How crystals of three elements differ in density and mean nearest-neighbour distance

Calculations with r2SCAN in the unnamed code give the density and mean nearest-neighbour distance of 7 crystals of three elements, collected in the table below. Mean atomic mass comes straight from the formula rather than from the calculations.

```
crystal,mean atomic mass (u),density (g/cm³),mean nearest-neighbour distance (Å)
AlInP2 (R-3m),50.94,4.599,2.59
AlInAs2 (Pmn2_1),72.91,4.753,2.50
AlCuSn (Ima2),69.75,6.708,2.64
Ti2CuRu (P4/mmm),65.09,7.543,2.65
SnPbO3 (Cmcm),74.78,8.807,2.16
TaNbB2 (P4/mmm),73.87,10.110,2.30
PdPt3Si4 (Cc),100.50,11.133,2.42
```

Ti2CuRu tops the list for mean nearest-neighbour distance with 2.65 Å, while SnPbO3 comes last with 2.16 Å. By and large, the higher the mean atomic mass, the smaller the mean nearest-neighbour distance. The tendency has exceptions, among them AlCuSn and AlInP2. Although the mean atomic mass of AlCuSn is higher, at 69.75 u against 50.94 u, its mean nearest-neighbour distance is larger: 2.64 Å against 2.59 Å.